# Mean nearest-neighbour distance, formation energy and density of crystals that contain aluminium

The table lists the mean nearest-neighbour distance, formation energy and density of 6 crystals that contain aluminium, calculated with PET-OMAD-S in UPET 0.3.1.

```
crystal      structure  mean nearest-neighbour distance (Å)  formation energy (eV/atom)  density (g/cm³)
Sc3AlN4         P2_1/m                                2.159                      -1.861              4.3
Al3GaAs2N2         R3m                                2.068                      -0.454              4.3
AlIn2P3             Cc                                2.425                      -0.317              4.1
Al2GaSb3            Cc                                2.652                      -0.117              4.7
AlGa2In3Sb6         P1                                2.688                      -0.088              5.5
MgAl             Fd-3m                                2.991                       0.045              2.2
```

The formation energy ranges from -1.861 eV/atom for Sc3AlN4 to 0.045 eV/atom for MgAl. The mean nearest-neighbour distance and the formation energy tend to rise together: a larger mean nearest-neighbour distance usually comes with a higher formation energy. Sc3AlN4 and Al3GaAs2N2 go against this tendency. Sc3AlN4 has the larger mean nearest-neighbour distance (2.159 Å against 2.068 Å), yet its formation energy is lower: -1.861 eV/atom against -0.454 eV/atom.